Calculated density of states near the Fermi level and maximum atomic spin moment of crystals of space group P4/mmm

Each row of the table is one of 10 crystals of space group P4/mmm. The columns give the density of states near the Fermi level and maximum atomic spin moment. These are results of r2SCAN calculations in the unnamed code.

```
crystal    DOS within 0.2 eV of the Fermi level (states/eV per atom)  max. spin moment of an atom (μB)
KTi2FeO6                                                         0.1                               4.0
BaYFe2O5                                                         0.2                               3.7
SrYFe2O5                                                         0.2                               3.7
CaYFe2O5                                                         0.2                               3.6
Cr2CN                                                            0.4                               2.3
ZrVN2                                                            0.4                               1.7
KLaCr2O6                                                         0.4                               1.7
La2NiSiO6                                                        0.0                               1.6
BiVO4                                                            0.3                               1.3
Ba2ZrRuO6                                                        0.2                               1.2
```

No crystal in the table has a maximum atomic spin moment above that of KTi2FeO6, which is 4.0 μB. No crystal has one below that of Ba2ZrRuO6, which is 1.2 μB. There is no clear link between the density of states near the Fermi level and the maximum atomic spin moment in this set. Take the 4 crystals that contain iron. Their maximum atomic spin moments average 3.8 μB. The remaining crystals average 1.6 μB.